### Calculated band gaps of crystals of space group C2/m

Here we list 13 crystals of space group C2/m together with their band gaps. The values are results of HISS calculations that we run in the unnamed code. We take the structures from an earlier relaxation with r2SCAN. The column for mean atomic mass comes from the formula alone.

```
crystal     mean atomic mass (u)  band gap (eV)
Mg4NiO5                       24           6.44
Nb2O5                         38           4.75
Sc2AlIn2N5                    42           3.28
ScAl2Ag3O6                    43           3.66
Sc2AlAg3O6                    45           3.94
YSc2In2N5                     48           3.09
ZrIn2F6                       48           3.60
MoP2                          53           0.00
Ti3TaMn4                      68           0.00
Ba3IrO6                       70           2.32
WP2                           82           0.00
Nb2Se5                        83           0.00
BaAuO2                        92           3.47
```

Most crystals that have a larger band gap show a lower mean atomic mass. One departure is seen for BaAuO2, whose band gap of 3.47 eV is larger than the 0.00 eV of MoP2, while its mean atomic mass of 92 u is higher than the 53 u of MoP2. Averaging the band gap gives 4.10 eV over the 6 crystals that contain oxygen and 1.42 eV over the others.